The table below lists the maximum atomic spin moment and gap between filled and empty levels of 9 point defects in crystals that contain tellurium, as calculated with r2SCAN in VASP.

```
crystal     crystal structure                                             defect  max. spin moment of an atom (μB)  gap between filled and empty levels (eV)
BeTe              zinc blende         close pair of Sb dopants, cell of 32 atoms                             0.000                                      0.36
ZnCdTe2                  P3m1                                           11.1% In                             0.190                                      0.00
ScSbTe2Se                   –         Te-on-Sb antisite, sheet, cell of 35 atoms                             0.252                                      0.24
Cd2TeSe                Pmn2_1                                           12.5% Bi                             0.270                                      0.05
SnPb5Te4S2                 Pm  Pb-on-Te antisite (site 3 of 4), cell of 24 atoms                             0.345                                      0.00
Na2Cu2TeO6               C2/m                          N-doped, cell of 44 atoms                             0.630                                      0.67
PbTe                rock salt                                           6.25% Re                             0.932                                      0.00
ZnTe              zinc blende                         Co-doped, cell of 54 atoms                             2.354                                      0.98
GaFe2AgTe4              I-42m                         Rh-doped, cell of 32 atoms                             3.303                                      0.05
```

No consistent connection between the gap between filled and empty levels and the maximum atomic spin moment can be discerned in these data.